## Calculated linear thermal expansion coefficient at 300 K and lattice parameter c of crystals with the hcp structure

The following table gathers 6 crystals with the hcp structure, together with their linear thermal expansion coefficient at 300 K and lattice parameter c as calculated at the r2SCAN level in VASP 6.6.1.

```
crystal	linear thermal expansion at 300 K (×10⁻⁶/K)	c (Å)
Ru	6.0	4.264
Ir	7.0	4.436
Ti	7.2	4.639
Os	4.8	4.323
Sc	8.1	5.189
Re	5.8	4.464
```

As for the linear thermal expansion coefficient at 300 K, the two ends of the range are marked by Sc with 8.1 ×10⁻⁶/K and by Os with 4.8 ×10⁻⁶/K. Crystals with a larger linear thermal expansion coefficient at 300 K tend to have a larger lattice parameter c as well. Contrary to this tendency, Ru has a larger linear thermal expansion coefficient at 300 K than Os (6.0 ×10⁻⁶/K against 4.8 ×10⁻⁶/K), while its lattice parameter c is smaller (4.264 Å against 4.323 Å).